## Table of minimum direct gaps for crystals of space group R3 that contain sulfur

The following table holds calculated values of the minimum direct gaps for 13 crystals of space group R3 that contain sulfur. The calculations were done with HSE06@PBE in GPAW. Structural relaxation had been carried out beforehand with r2SCAN. No calculation was needed for the mean atomic mass, since it follows from the formula.

```
crystal    mean atomic mass (u)  minimum direct gap (eV)
Ag3SI                        97                     1.87
Cd3Se2S                      88                     1.51
Ag3SBr                       87                     1.89
Cd3SeS2                      80                     1.73
Ag3SCl                       78                     1.90
Al2Hg3S6                     77                     2.04
Ag6AsPS6                     68                     2.47
Zn3SeS2                      57                     2.87
LuAlGa2S6                    53                     2.02
Na2TaNbS6                    51                     2.03
Zn3Al2S6                     40                     3.72
Mg3Al2S6                     29                     4.09
Li2ZrSO6                     23                     5.20
```

The largest minimum direct gap in the table is found for Li2ZrSO6 (5.20 eV), and the smallest for Cd3Se2S (1.51 eV). The minimum direct gap and the mean atomic mass broadly run in opposite directions: the crystals with a larger minimum direct gap mostly have a lower mean atomic mass.

An exception is seen with Al2Hg3S6 and LuAlGa2S6: Al2Hg3S6 has the larger minimum direct gap (2.04 eV against 2.02 eV), yet its mean atomic mass (77 u) is higher than that of LuAlGa2S6 (53 u). When one element is exchanged for heavier members of the same group, as in Ag3SCl 1.90 eV, Ag3SBr 1.89 eV, Ag3SI 1.87 eV, the minimum direct gap falls at each step.